For this report I calculated the formation energy and volume per atom of 17 crystals that contain cadmium, using MACE-MPA-0 in MACE, and the results are gathered in the table below. The mean atomic mass is fixed by the formula, so it is not one of the calculated results.

| crystal | structure | mean atomic mass (u) | formation energy (eV/atom) | volume per atom (Å³) |
|---|---|---|---|---|
| Be3CdO4 | Pm | 25.43 | −2.2488 | 9.86 |
| ZnAlGa3CdO8 | Cm | 38.71 | −1.9423 | 11.07 |
| MgCd3O4 | Pm-3m | 53.19 | −1.4900 | 12.85 |
| Cd3CuO4 | C2/m | 58.10 | −0.9402 | 12.79 |
| In2CdSe4 | I-42m | 93.99 | −0.5894 | 30.58 |
| In2CdSe4 | Ama2 | 93.99 | −0.5785 | 30.59 |
| Cd5SeS4 | Immm | 76.93 | −0.5046 | 21.43 |
| Zn2Cd3Te5 | Imm2 | 110.60 | −0.4853 | 33.81 |
| CdPbS2 | P3m1 | 95.93 | −0.4850 | 30.77 |
| CdPb3Te4 | I4/mmm | 155.55 | −0.3822 | 33.83 |
| Cd2TeSe | P4/mmm | 107.85 | −0.3672 | 26.42 |
| Mg4CdHgAs4 | Pm | 70.99 | −0.3668 | 22.42 |
| LiCdSn | P6_3/mmc | 79.35 | −0.1853 | 22.76 |
| Mn2Cd2AsP | P4mm | 73.43 | −0.1019 | 16.92 |
| CdAuSn | P6_3/mmc | 142.70 | −0.0498 | 22.54 |
| CdAuPb8 | C222 | 196.70 | 0.0294 | 31.00 |
| Zn3Cd | Pmm2 | 77.14 | 0.0623 | 17.03 |

On the whole, crystals with a larger volume per atom also have a higher mean atomic mass, although the pattern is not perfect. In2CdSe4 (Ama2) goes against this. Its volume per atom is larger than that of CdAuSn (30.59 Å³ against 22.54 Å³), yet its mean atomic mass is lower (93.99 u against 142.70 u).

Likewise, Mg4CdHgAs4 has a larger volume per atom than Zn3Cd (22.42 Å³ and 17.03 Å³ respectively), but the mean atomic mass of Mg4CdHgAs4 is lower, with 70.99 u against 77.14 u. Of the crystals in the table, CdPb3Te4 has the largest volume per atom (33.83 Å³) and Be3CdO4 has the smallest volume per atom (9.86 Å³).